Here the calculated mean nearest-neighbour distance, work function and band gap are shown for 12 films with (11-20) faces. The values come from PBEsol calculations carried out in the unnamed plane-wave code.

```
crystal,crystal structure,film,mean nearest-neighbour distance (Å),work function (eV),band gap (eV)
ScTe(11-20),NiAs type,14.1 Å,2.86,3.41,0.0
YbTlSeS(11-20),R3m,4.0 Å,2.67,4.94,0.0
MoSi2(11-20),P6_222,8.4 Å,2.51,4.41,0.0
AlNiCu(11-20),P3m1,8.0 Å,2.39,4.41,0.0
Fe3Ge2(11-20),P-6m2,3.9 Å,2.38,4.69,0.0
Ge2Sn3C(11-20),P3m1,6.1 Å,2.37,4.46,0.0
Ta10Ga2B3P5(11-20),–,"8 Å, Ga at the surface",2.31,4.82,0.0
Zr2CN(11-20),R-3m,9.8 Å,2.22,3.14,0.0
TaNbC2(11-20),P-6m2,5.6 Å,2.07,3.95,0.0
TiMoC2(11-20),P-6m2,3.6 Å,1.98,4.08,0.0
NaCoO2(11-20),R-3m,8.7 Å,1.97,3.27,0.0
CoAgO2(11-20),P6_3/mmc,7.1 Å,1.91,4.52,0.0
```

Of the crystals in the table, ScTe(11-20) has the largest mean nearest-neighbour distance, at 2.86 Å, and CoAgO2(11-20) has the smallest, at 1.91 Å. Knowing the work function of a crystal in this set says little about its mean nearest-neighbour distance.